**A comparison of volume per atom, elastic constant C12 and elastic constant C11 among crystals that contain strontium**

Using PET-OMAD-S calculations run in UPET, the volume per atom, elastic constant C12 and elastic constant C11 were determined for 16 crystals that contain strontium. The results are shown below.

| crystal | volume per atom (Å³) | C12 (GPa) | C11 (GPa) |
|---|---|---|---|
| SrP2C (R-3m) | 29.763 | 25 | 30.2 |
| SrLi3GaTe4 (P-43m) | 30.792 | 23 | 46.3 |
| NaSrAs (half-Heusler) | 30.422 | 16 | 56.8 |
| SrH2 (fluorite) | 16.137 | 23 | 64.1 |
| SrSi2 (P6/mmm) | 22.090 | 73 | 78.4 |
| SrTe (rock salt) | 36.056 | 8 | 80.7 |
| SrCd2Si2 (I4/mmm) | 21.693 | 33 | 93.8 |
| SrGa2Ag3 (P6/mmm) | 20.069 | 44 | 94.3 |
| SrSe (rock salt) | 29.750 | 11 | 98.9 |
| SrSi2 (R-3m) | 24.196 | 35 | 109.2 |
| SrZn2Cu3 (P6/mmm) | 16.269 | 52 | 109.9 |
| SrAuSb (P6_3/mmc) | 27.229 | 55 | 130.7 |
| Sr2CaO3 (P-3m1) | 15.682 | 57 | 172.7 |
| SrRh2 (cubic Laves) | 18.387 | 100 | 176.3 |
| SrB2C2 (I4/mcm) | 11.589 | 179 | 384.9 |
| SrHfB4C4 (P4/m) | 9.824 | 201 | 514.8 |

Sorting the crystals by elastic constant C12 reveals a general tendency for the volume per atom to be smaller where the elastic constant C12 is higher. Comparing SrAuSb with SrH2 shows a departure from the tendency: SrAuSb has the higher elastic constant C12 (55 GPa versus 23 GPa) but the larger volume per atom (27.229 Å³ versus 16.137 Å³).

Of the crystals listed, SrTe has the largest volume per atom (36.056 Å³), while the smallest volume per atom belongs to SrHfB4C4 (9.824 Å³). For the 3 crystals that contain carbon, the volume per atom averages 17.059 Å³. The remaining entries average 23.752 Å³.